The table lists the band gap and electron affinity of 19 films with (11-20) faces. All values were calculated with PBEsol in VASP.

| crystal | crystal structure | film | band gap (eV) | electron affinity (eV) |
|---|---|---|---|---|
| BaCaF4(11-20) | R-3m | 10.3 Å | 5.5 | 0.800 |
| KBrO3(11-20) | – | 12 Å, O at the surface | 4.0 | 2.539 |
| Y6Sc3Al3S4O14(11-20) | – | 8 Å, S at the surface | 3.1 | 4.083 |
| Y3Al3Se2O7(11-20) | – | 8 Å, Se at the surface | 2.5 | 4.394 |
| MgCdSeS(11-20) | R3m | 6.2 Å | 2.2 | 3.739 |
| MgCdTeS(11-20) | P3m1 | 8.6 Å | 1.9 | 3.964 |
| CaSb2O6(11-20) | P-31m | 5.3 Å | 1.8 | 5.457 |
| TaAgO3(11-20) | R-3c | 8.2 Å | 1.8 | 4.057 |
| AlGa2SbP2(11-20) | P3m1 | 4.0 Å | 1.7 | 3.730 |
| Ge3Sn(11-20) | R3m | 4.2 Å, H-capped | 1.6 | 3.301 |
| Hg2AsI(11-20) | R3m | 6.7 Å | 1.6 | 3.935 |
| AlAgO2(11-20) | P6_3/mmc | 5.8 Å | 1.6 | 3.811 |
| Cd2PI(11-20) | P3m1 | 6.5 Å | 1.5 | 3.865 |
| AlGa2Sb2As(11-20) | P3m1 | 4.2 Å | 1.3 | 3.761 |
| Mg2AsI(11-20) | R3m | 11.0 Å | 1.2 | 3.766 |
| Al2AsP(11-20) | R3m | 7.9 Å | 1.2 | 4.413 |
| Al2GaAsP2(11-20) | P3m1 | 7.8 Å | 1.1 | 4.347 |
| Ge(11-20) | P6_3/mmc | 12.0 Å, H-capped | 0.8 | 3.537 |
| TaSi3C4(11-20) | P3m1 | 6.3 Å | 0.4 | 4.224 |

BaCaF4(11-20) has the largest band gap, 5.5 eV. TaSi3C4(11-20) has the smallest band gap, 0.4 eV. Band gap and electron affinity vary without a clear pattern across the table.